Table of effective hole mass and minimum direct gap for crystals that contain titanium

For 6 crystals that contain titanium, the table gives the effective hole mass and minimum direct gap as we calculate them with optB88-vdW, using CP2K. A relaxation with PBEsol provides the crystal structures for these calculations. Unlike the other columns, the mean atomic mass follows directly from the formula.

```
crystal           mean atomic mass (u)  hole mass (mₑ)  minimum direct gap (eV)
TiSiC2 (R3m)                     24.99             1.4                      1.4
Li4TiS4 (I-42m)                  22.65             1.8                      2.8
PbTiO3 (P4mm)                    60.61             0.5                      2.2
TiAg4S4 (I-42m)                  67.51             1.3                      1.7
Ti2Pt2SiGe (R3m)                 97.77             0.7                      1.3
TiCu4S4 (I-42m)                  47.81             1.5                      1.7
```

In most cases, a larger effective hole mass goes with a lower mean atomic mass. TiAg4S4 and PbTiO3 go against this tendency: TiAg4S4 has the larger effective hole mass (1.3 mₑ against 0.5 mₑ), yet its mean atomic mass is higher, 67.51 u against 60.61 u.